Below are 6 elemental crystals with their density, longitudinal speed of sound, Debye temperature and elastic constant C12. We computed them with RPBE, using SIESTA.

```
crystal  structure  density (g/cm³)  longitudinal speed of sound (km/s)  elastic Debye temperature (K)  C12 (GPa)
Ca             fcc              1.6                                 4.7                          228.0         22
C          diamond              3.4                                17.9                         2192.2        120
Mg             fcc              1.7                                 5.5                          342.9         24
Ge         diamond              4.7                                 4.9                          324.6         40
Si         diamond              2.2                                 8.8                          638.9         54
Sn         diamond              5.1                                 3.4                          193.3         22
```

Knowing the density of a crystal here does not tell much about its longitudinal speed of sound. Sn has the highest density, at 5.1 g/cm³. Ca has the lowest density, at 1.6 g/cm³.